Calculations with PBEsol in VASP 6.6.1 provided the formation energy and Grüneisen parameter of 6 crystals that contain sulfur, which are listed in the table below.

```
crystal           formation energy (eV/atom)  Grüneisen parameter at 300 K
NaLi2Y3S6 (C2/m)                     -1.8936                         1.705
ZnBeS2 (P3m1)                        -0.9048                         0.819
FeS2 (Pnnm)                          -0.7084                         1.457
Zn2CdTeS2 (P3m1)                     -0.5457                         0.730
CuBS2 (I-42d)                        -0.4235                         1.150
CdHgS2 (R3m)                         -0.3951                         0.440
```

A crystal with a higher formation energy usually has a smaller Grüneisen parameter, with some exceptions. The comparison of FeS2 with ZnBeS2 departs from the trend: the formation energy is -0.7084 eV/atom for FeS2 and -0.9048 eV/atom for ZnBeS2, but the Grüneisen parameter is 1.457 and 0.819, so FeS2 has the larger value.